Crystals of three elements compared by volumes per atom

For 12 crystals of three elements, the volumes per atom below were calculated with PBE in VASP 6.6.1. The formula alone fixes the mean atomic mass, so it is not a result of the calculations.

| crystal | mean atomic mass (u) | volume per atom (Å³) |
|---|---|---|
| MgCr2O4 (I4_1/amd) | 27 | 10.5 |
| ZrMo2N3 (P-3m1) | 54 | 10.8 |
| MnFe5Co4 (P4/mmm) | 57 | 11.4 |
| CaRuO3 (cubic perovskite) | 38 | 12.0 |
| TiWN (Cmmm) | 82 | 12.4 |
| Fe2NiIr (P3m1) | 91 | 12.5 |
| CoPdGe (P3m1) | 79 | 14.1 |
| CrPdGe (Pnma) | 77 | 15.5 |
| ScMnPt (Amm2) | 98 | 17.8 |
| Cu3BiS3 (P2_12_12_1) | 71 | 19.8 |
| Al2InP3 (Imm2) | 44 | 22.5 |
| Li3NbS4 (P-43m) | 30 | 28.2 |

The volume per atom ranges from 10.5 Å³ for MgCr2O4 to 28.2 Å³ for Li3NbS4. No clear link between volume per atom and mean atomic mass appears in these data.

As a rule, PBE volumes are slightly above measured ones, so PBE densities are slightly below.